### The density and volume per atom of crystals of space group P6/mmm

None of the values in this table are measured. The density and volume per atom of these 10 crystals of space group P6/mmm come from PBE calculations carried out in VASP. One column is not a result of the calculations at all: the mean atomic mass is given by the formula.

| crystal | density (g/cm³) | volume per atom (Å³) | mean atomic mass (u) |
|---|---|---|---|
| TaTl | 13.1 | 24.46 | 193 |
| Ho2As | 10.5 | 21.33 | 135 |
| AgAs2 | 7.3 | 19.48 | 86 |
| Cd2S | 6.0 | 23.71 | 86 |
| BiSb2O2 | 5.1 | 31.64 | 97 |
| CdSe4 | 4.5 | 31.32 | 86 |
| YNb2O5 | 4.0 | 18.64 | 44 |
| LiY3 | 3.7 | 30.30 | 68 |
| Si2Sn5 | 3.2 | 48.05 | 93 |
| ScAl3P2 | 3.0 | 17.06 | 31 |

Of all the crystals listed, TaTl has the highest density (13.1 g/cm³) and ScAl3P2 the lowest (3.0 g/cm³). In most cases, going to a crystal with a higher mean atomic mass also brings a higher density. The tendency does not hold everywhere. Take BiSb2O2 and AgAs2: BiSb2O2 has the higher mean atomic mass, 97 u against 86 u, but its density of 5.1 g/cm³ is lower than the 7.3 g/cm³ of AgAs2. For BiSb2O2 the atoms are heavier than for AgAs2, but they also take up more room, 31.64 Å³ per atom against 19.48 Å³. Because density is mean atomic mass over volume per atom, the larger volume explains why BiSb2O2 is the less dense of the two.